For 17 crystals that contain tin, the density and mean nearest-neighbour distance were calculated with SevenNet-l3i5, using SevenNet. The results are given in the following table. Values of the mean atomic mass were taken from the chemical formula and did not come from the calculations.

| crystal | density (g/cm³) | mean nearest-neighbour distance (Å) | mean atomic mass (u) |
|---|---|---|---|
| InAu2PdSn4 (P2/m) | 9.3 | 2.79 | 136.3 |
| SiSn3 (I-42d) | 6.3 | 2.86 | 96.1 |
| Cu5AuSn2 (Amm2) | 10.0 | 2.65 | 94.0 |
| Sn2PbS3 (P-3m1) | 5.8 | 2.94 | 90.1 |
| Mg2Sn2Te3S (Pmmm) | 5.3 | 2.95 | 87.6 |
| GeSnSe2 (R-3m) | 5.7 | 2.91 | 87.3 |
| Ge3SnTe2S2 (Pm) | 5.0 | 2.63 | 82.0 |
| HfSnPb2O6 (P4mm) | 9.3 | 2.17 | 80.8 |
| SiGe2Sn (Pm) | 4.8 | 2.48 | 73.0 |
| SnC (R3m) | 6.6 | 2.20 | 65.4 |
| Hf3SnO8 (Amm2) | 9.4 | 2.05 | 65.2 |
| Mg2Sn2SeS3 (Cm) | 4.2 | 2.62 | 57.6 |
| Sr2FeSnO6 (Fm-3m) | 5.6 | 2.16 | 44.6 |
| MgZn2SnO4 (P1) | 5.1 | 2.02 | 42.2 |
| Si7Ge4SnC4 (P3m1) | 4.2 | 2.07 | 40.9 |
| Mg2SnO4 (spinel) | 4.7 | 2.03 | 33.0 |
| Ti3SnO8 (C2/m) | 4.8 | 1.98 | 32.5 |

On the whole, the mean atomic mass increased with the mean nearest-neighbour distance, so that crystals with a larger mean nearest-neighbour distance mostly had a higher mean atomic mass. This did not hold for Mg2Sn2Te3S and InAu2PdSn4. The mean nearest-neighbour distance of Mg2Sn2Te3S, 2.95 Å, exceeded that of InAu2PdSn4, 2.79 Å, but the mean atomic mass of Mg2Sn2Te3S was lower, at 87.6 u against 136.3 u. The tendency was also broken by GeSnSe2, whose mean nearest-neighbour distance of 2.91 Å was larger than the 2.65 Å of Cu5AuSn2, even though its mean atomic mass was lower, at 87.3 u compared with 94.0 u for Cu5AuSn2. Among these crystals, Ti3SnO8 had the smallest mean nearest-neighbour distance (1.98 Å) and Mg2Sn2Te3S the largest (2.95 Å).